# Minimum direct gaps for a set of crystals of space group I-4m2

Listed below are 7 crystals of space group I-4m2 together with their minimum direct gaps, as calculated in VASP at the MS2 level. The geometries used here come from an earlier relaxation with PBEsol. Unlike the other columns, the mean atomic mass is fixed by the formula and was not computed.

| crystal | mean atomic mass (u) | minimum direct gap (eV) |
|---|---|---|
| Mg4SbNCl2 | 38.0 | 1.036 |
| BaCu4PbO4 | 66.3 | 1.571 |
| BaSrCu4O4 | 54.3 | 1.712 |
| BaCaCu4O4 | 49.6 | 1.744 |
| KLiZnS2 | 35.1 | 3.115 |
| HfTiSi2O8 | 34.2 | 3.158 |
| ZrHfSi2O8 | 37.8 | 5.552 |

The minimum direct gap and the mean atomic mass tend to move in opposite directions: a larger minimum direct gap mostly goes with a lower mean atomic mass. The trend does not hold for BaSrCu4O4 and Mg4SbNCl2. Although the minimum direct gap of BaSrCu4O4 is larger (1.712 eV against 1.036 eV), its mean atomic mass of 54.3 u is higher than the 38.0 u of Mg4SbNCl2. The minimum direct gap ranges from 1.036 eV for Mg4SbNCl2 up to 5.552 eV for ZrHfSi2O8.